# Calculated Poisson's ratio, bulk modulus, Young's modulus and mean nearest-neighbour distance for crystals that contain lithium

This table reports calculated Poisson's ratio, bulk modulus, Young's modulus and mean nearest-neighbour distance for 9 crystals that contain lithium. The calculations used PET-OMAD-S in UPET.

\begin{tabular}{lrrrr}
\hline
crystal & Poisson's ratio & bulk modulus (GPa) & Young's modulus (GPa) & mean nearest-neighbour distance (Å) \\
\hline
LiRhO2 (R-3m) & 0.3247 & 121 & 127.5 & 2.08 \\
LiScPd2 (P4/mmm) & 0.3166 & 103 & 113.2 & 2.72 \\
Li3BiO4 (Pmn2\_1) & 0.2935 & 58 & 72.1 & 1.96 \\
Li2AgBi (Pm-3m) & 0.3809 & 42 & 30.2 & 2.80 \\
Li2YSbTeSe3 (Pm) & 0.2719 & 39 & 53.1 & 2.78 \\
Li4Mg4Bi3As (P-43m) & 0.2213 & 35 & 58.7 & 2.79 \\
Li9Ge4 (P6\_3/mmc) & 0.2126 & 35 & 59.7 & 2.57 \\
NaLi3I4 (Pm-3m) & 0.2399 & 20 & 31.7 & 3.03 \\
NaLi5 (P-62m) & 0.3547 & 12 & 10.3 & 3.14 \\
\hline
\end{tabular}

Across the table, mean nearest-neighbour distance and Young's modulus tend to run in opposite directions: crystals with a larger mean nearest-neighbour distance mostly have a lower Young's modulus. LiRhO2 and Li3BiO4 run counter to this trend. The mean nearest-neighbour distance is 2.08 Å for LiRhO2 and 1.96 Å for Li3BiO4, whereas the Young's modulus is 127.5 GPa and 72.1 GPa, so that the Young's modulus of LiRhO2 is higher despite its larger mean nearest-neighbour distance.